None of the numbers in this table were measured. They are the lattice parameter a, formation energy and density of 9 crystals with the cubic perovskite structure, computed with PET-OMat-S in UPET 0.3.1.

```
crystal   a (Å)  formation energy (eV/atom)  density (g/cm³)
FeBiTe3  5.1184                        0.28            8.020
KCuH3    3.7238                        0.03            3.398
LaFeTe3  5.1950                       -0.46            6.840
YFeS3    4.5129                       -0.76            4.353
CsGeI3   6.0145                       -0.95            4.474
KSnI3    6.2603                       -0.96            3.645
KCdI3    5.9966                       -0.97            4.098
CsHgCl3  5.3998                       -1.34            4.639
CsSrI3   6.4781                       -1.77            3.672
```

Crystals with a higher formation energy tend to have a smaller lattice parameter a. The tendency does not hold everywhere. Compared with CsHgCl3, CsGeI3 has a higher formation energy (-0.95 eV/atom against -1.34 eV/atom) but a larger lattice parameter a (6.0145 Å against 5.3998 Å). The formation energy ranges from -1.77 eV/atom for CsSrI3 up to 0.28 eV/atom for FeBiTe3.